# Table of density, transverse speed of sound and shear modulus, crystals that contain hafnium

Below are density, transverse speed of sound and shear modulus of 12 crystals that contain hafnium. The values come from SevenNet-l3i5+D3(BJ) calculations run in SevenNet.

| crystal | structure | density (g/cm³) | transverse speed of sound (km/s) | shear modulus (GPa) |
|---|---|---|---|---|
| Ba2HfTiSe6 | Fm-3m | 6.1 | 2.02 | 24.6 |
| Hf3TiSe8 | P1 | 7.8 | 1.87 | 27.4 |
| HfS2 | Pa-3 | 6.7 | 2.35 | 36.9 |
| HfTi2Pb3O9 | Cm | 8.7 | 2.32 | 46.9 |
| HfCd4SiO8 | P2/m | 7.7 | 2.53 | 49.3 |
| HfSiC2 | R3m | 7.3 | 2.61 | 50.0 |
| Na2HfZnO4 | C2/m | 6.4 | 2.96 | 55.6 |
| MgHf2CdO6 | R3 | 8.0 | 2.67 | 57.0 |
| Ca4Hf3SnO12 | P-1 | 6.6 | 3.65 | 88.0 |
| Ba3HfSn2O9 | P-3m1 | 7.4 | 3.60 | 96.5 |
| Ba3Hf2SnO9 | P-3m1 | 7.9 | 3.54 | 98.5 |
| HfSi5N8 | R-3m | 5.6 | 5.66 | 180.3 |

HfSi5N8 has the highest shear modulus, 180.3 GPa. Ba2HfTiSe6 has the lowest, 24.6 GPa. Crystals with a higher shear modulus mostly have a higher transverse speed of sound as well. Ba3Hf2SnO9 and Ca4Hf3SnO12 break the pattern. Shear modulus: 98.5 GPa for Ba3Hf2SnO9, 88.0 GPa for Ca4Hf3SnO12. Transverse speed of sound: 3.54 km/s for Ba3Hf2SnO9, 3.65 km/s for Ca4Hf3SnO12, so the transverse speed of sound of Ba3Hf2SnO9 is lower. For the 3 crystals that contain titanium, the mean shear modulus comes to 33.0 GPa. The other crystals give 79.1 GPa.